**Crystals that contain ruthenium: density of states near the Fermi level, density and formation energy**

We calculated the density of states near the Fermi level, density and formation energy of 9 crystals that contain ruthenium. The method was PBE. The program was Quantum ESPRESSO 7.5. The results are collected in the table below.

<table>
<tr><th>crystal</th><th>DOS within 0.2 eV of the Fermi level (states/eV per atom)</th><th>density (g/cm³)</th><th>formation energy (eV/atom)</th></tr>
<tr><td>ZrRu (CsCl type)</td><td>0.3</td><td>9.145</td><td>−0.643</td></tr>
<tr><td>RuMo (WC type)</td><td>0.9</td><td>11.062</td><td>0.067</td></tr>
<tr><td>Al2CoCuRu2 (P4/mmm)</td><td>1.1</td><td>8.207</td><td>−0.223</td></tr>
<tr><td>RbRu2SbO6 (P4/mmm)</td><td>0.4</td><td>6.772</td><td>−0.959</td></tr>
<tr><td>Ru2Mo2P3C (P3m1)</td><td>0.7</td><td>7.806</td><td>−0.196</td></tr>
<tr><td>Ta2NbRu3 (P4/mmm)</td><td>0.7</td><td>13.018</td><td>−0.297</td></tr>
<tr><td>PdRuSi4 (P4/mmm)</td><td>0.4</td><td>5.633</td><td>−0.270</td></tr>
<tr><td>RuMoN2 (P6_3/mmc)</td><td>0.8</td><td>9.330</td><td>0.072</td></tr>
<tr><td>CoNiRuSi6 (Imm2)</td><td>0.4</td><td>5.206</td><td>−0.377</td></tr>
</table>

Let us start with the density of states near the Fermi level. Al2CoCuRu2 has the highest density of states near the Fermi level in the table, at 1.1 states/eV per atom. ZrRu has the lowest, at 0.3 states/eV per atom. Now compare the density of states near the Fermi level with the formation energy. Crystals with a higher density of states near the Fermi level mostly have a higher formation energy as well. This is a tendency, not a strict rule. Not every crystal follows this trend. Compare Al2CoCuRu2 with RuMoN2. Al2CoCuRu2 has the higher density of states near the Fermi level of the two, 1.1 states/eV per atom against 0.8 states/eV per atom. Yet its formation energy is lower, −0.223 eV/atom against 0.072 eV/atom. Let us compare averages. The 3 crystals that contain molybdenum have a mean density of states near the Fermi level of 0.8 states/eV per atom. The rest have a mean density of states near the Fermi level of 0.6 states/eV per atom.